## Density of states near the Fermi level and volume per atom of crystals of three elements

Here we give the density of states near the Fermi level and volume per atom of 10 crystals of three elements. The values come from revPBE+D3(BJ) calculations in CP2K. The calculations do not give the mean atomic mass. We obtain it from the formula.

```
crystal	mean atomic mass (u)	DOS within 0.2 eV of the Fermi level (states/eV per atom)	volume per atom (Å³)
BaSbBr (Fmmm)	113.0	0.602	37.1
CuSnO2 (P4mm)	53.6	0.421	14.8
InPbO2 (P4/mmm)	88.5	0.301	16.5
Cd2TeSe (R-3m)	107.8	0.296	24.5
CaGe2Sn2 (P-3m1)	84.6	0.272	25.1
CaSi2Ge2 (P-3m1)	48.3	0.267	20.0
InPbS2 (P4/mmm)	96.5	0.291	24.0
MgSnS2 (P4/mmm)	51.8	0.059	20.8
SiGe2C (P-4m2)	46.3	0.044	16.2
MgHgS2 (P4/mmm)	72.3	0.211	19.1
```

BaSbBr has the highest density of states near the Fermi level in the table, 0.602 states/eV per atom. SiGe2C has the lowest, 0.044 states/eV per atom. In most cases, a crystal with a higher mean atomic mass also has a higher density of states near the Fermi level. This is a tendency, not a law. CuSnO2 and InPbS2 are a counterexample. With 96.5 u against 53.6 u, InPbS2 has the higher mean atomic mass. But its density of states near the Fermi level is lower: 0.291 states/eV per atom, against 0.421 states/eV per atom for CuSnO2.